For 10 crystals that contain lead, the effective electron mass and effective hole mass were calculated with PBEsol. The calculations were done in GPAW. The table shows the results. These calculations start from structures that had already been relaxed with r2SCAN. The mean atomic mass depends only on the chemical formula. It is therefore not a calculated property.

```
crystal,mean atomic mass (u),electron mass (mₑ),hole mass (mₑ)
NaPbI3 (cubic perovskite),122.18,0.163,0.1
NbPb2BiO6 (I4/m),81.23,0.408,0.4
ZrTiPb2O6 (P4/mmm),64.95,0.269,0.4
BePb2SeS2 (P3m1),94.42,0.525,0.6
Cd2PbSe3 (P3m1),111.49,0.197,0.9
SnPbCl2F2 (P4mm),72.47,0.438,1.2
TaPb2BiO6 (Pmm2),90.03,0.556,1.3
RbPbBr3 (Pnma),106.48,0.575,1.6
SnPbB2O6 (R-3),44.35,0.524,1.7
KPbBr3 (Pnma),97.20,0.596,1.9
```

KPbBr3 has an effective hole mass of 1.9 mₑ. This is the largest effective hole mass in the table. NaPbI3 has the smallest effective hole mass, at 0.1 mₑ. Most crystals with a larger effective electron mass also show a larger effective hole mass. This does not have to hold for every pair. Comparing NbPb2BiO6 and Cd2PbSe3 shows an exception. The effective electron mass is larger for NbPb2BiO6 (0.408 mₑ) than for Cd2PbSe3 (0.197 mₑ). The effective hole mass, however, is smaller for NbPb2BiO6 (0.4 mₑ) than for Cd2PbSe3 (0.9 mₑ). A similar effective electron mass does not mean a similar effective hole mass. BePb2SeS2 and SnPbB2O6 show this with an effective electron mass of 0.525 mₑ and 0.524 mₑ, but an effective hole mass of 0.6 mₑ and 1.7 mₑ.